### Results for films that contain aluminium: ionisation energy, band gap and electron affinity

We calculated the ionisation energy, band gap and electron affinity of 10 films that contain aluminium with PBEsol+D3(BJ), using SIESTA, and the results are given below. The structures had been relaxed beforehand with PBEsol.

```
crystal             crystal structure    film  ionisation energy (eV)  band gap (eV)  electron affinity (eV)
Na3AlGeSe(010)                   Ima2  20.6 Å                    2.14           0.50                     1.6
AlGa2Sb3(100)                    Imm2   4.3 Å                    4.83           1.20                     3.6
Al2GaIn2As5(11-20)                R3m   6.2 Å                    5.08           0.37                     4.7
Al3GaInAs5(100)                  Imm2   4.1 Å                    5.18           1.56                     3.6
Al2B2SbAs3(010)                    Cm   3.7 Å                    5.23           1.35                     3.9
AlP(11-20)                   wurtzite  17.4 Å                    5.50           1.72                     3.8
NaAlO2(11-20)                    R-3m   5.7 Å                    5.57           3.75                     1.8
AlN(10-10)                   wurtzite   8.1 Å                    5.70           2.64                     3.1
Al2O3(100)                       C2/m  11.5 Å                    7.06           4.27                     2.8
AlGaO3(11-20)                     R3c   9.8 Å                    7.08           2.22                     4.9
```

At the top of the range in ionisation energy stood AlGaO3(11-20) with 7.08 eV, and at the bottom Na3AlGeSe(010) with 2.14 eV. On the whole, the band gap rose with the ionisation energy, though not in every case. This did not hold for AlGaO3(11-20) and NaAlO2(11-20). AlGaO3(11-20) had a higher ionisation energy (7.08 eV, against 5.57 eV for NaAlO2(11-20)), and yet its band gap was smaller: 2.22 eV against 3.75 eV. Averaged over the 3 crystals that contain oxygen, the ionisation energy was 6.57 eV, compared with 4.81 eV for the others.